**Minimum direct gaps across crystals of two elements**

The table below lists the minimum direct gaps of 8 crystals of two elements, calculated with PBE in PySCF. The geometries entering these calculations come from a prior relaxation with rev-vdW-DF2. Unlike the other columns, the mean atomic mass is not calculated but simply read off from the formula.

```
crystal,mean atomic mass (u),minimum direct gap (eV)
BN (wurtzite),12.4,8.2
GeS (Pnma),52.3,1.1
BN (P6_3/mmc),12.4,3.5
CrSe2 (P6_3/mmc),70.0,0.7
PbBr2 (R-3m),122.3,2.5
BN (NiAs type),12.4,5.1
BN (Fmm2),12.4,4.5
MoTe2 (P6_3/mmc),117.0,1.0
```

- On the whole, crystals with a larger minimum direct gap tend to have a lower mean atomic mass, although the trend is not without exceptions.
- Looking closely, PbBr2 and CrSe2 do not fit the pattern. The minimum direct gap is 2.5 eV for PbBr2 and 0.7 eV for CrSe2, while the mean atomic mass is 122.3 u for PbBr2 and 70.0 u for CrSe2, so the mean atomic mass of PbBr2 is higher.
- For the 4 crystals that contain boron, the mean minimum direct gap is 5.3 eV, and for all the others it is 1.3 eV.
- The minimum direct gap ranges from 0.7 eV for CrSe2 up to 8.2 eV for BN (wurtzite).